Antimony-doped crystals: change in volume per atom and substitution energy

The table lists change in volume per atom and substitution energy for 7 antimony-doped crystals, all calculated with r2SCAN in the unnamed plane-wave code.

| crystal | crystal structure | defect | change in volume (%) | substitution energy (eV) |
|---|---|---|---|---|
| TaNbC2 | P-6m2 | Sb-doped, cell of 32 atoms | 1.103 | 5.727 |
| MoP | WC type | Sb-doped, cell of 36 atoms | 2.744 | 5.544 |
| MgZnCd2Te4 | Amm2 | Sb-doped, cell of 32 atoms | −0.064 | 1.977 |
| Ir4SiGe3 | R3 | Sb-doped, cell of 32 atoms | 2.514 | 1.618 |
| Hf5Ge3 | P6_3/mcm | Sb-doped, cell of 32 atoms | 1.234 | 0.747 |
| Fe | fcc | Sb-doped, cell of 27 atoms | 1.862 | 0.586 |
| Cu3PSe4 | I-42m | Sb-doped, cell of 40 atoms | 2.108 | −0.076 |

At the top of the range sits Sb-doped MoP, with a change in volume per atom of 2.744 %. Sb-doped MgZnCd2Te4 is at the bottom with −0.064 %. Plotted against each other, change in volume per atom and substitution energy scatter without a clear trend in this set.

For the defect energies, atoms are exchanged with the pure elements and the defects are neutral.